The table lists 7 point defects in crystals that contain nitrogen together with their change in volume per atom and substitution energy. All values were calculated with PBE in Quantum ESPRESSO.

```
crystal    crystal structure                      defect  change in volume (%)  substitution energy (eV)
GaN                 wurtzite  As-doped, cell of 36 atoms                   4.4                       2.9
Al2PN                    R3m  Te-doped, cell of 28 atoms                   3.0                       2.0
TaNb2CN2                P3m1  Cl-doped, cell of 24 atoms                   3.0                       1.1
Zr2HfTiN4                R3m   C-doped, cell of 32 atoms                   0.4                       1.3
Ti4CN3                P4/mmm   O-doped, cell of 32 atoms                   0.3                      -1.8
WN                   WC type  Nb-doped, cell of 36 atoms                   0.3                      -2.3
Hf2CN                 P4/mmm   O-doped, cell of 32 atoms                   0.1                      -1.3
```

For As-doped GaN the change in volume per atom is 4.4 %, the largest value in the table. For O-doped Hf2CN it is 0.1 %, the smallest value. There is a general trend between the change in volume per atom and the substitution energy. It is not strict, but a larger change in volume per atom mostly means a higher substitution energy. An example against the trend is Nb-doped WN compared with O-doped Hf2CN. With 0.3 % against 0.1 %, Nb-doped WN has the larger change in volume per atom. Its substitution energy, however, is lower: -2.3 eV against -1.3 eV.

The defects have no net charge. Atoms removed or added are exchanged with the pure elements.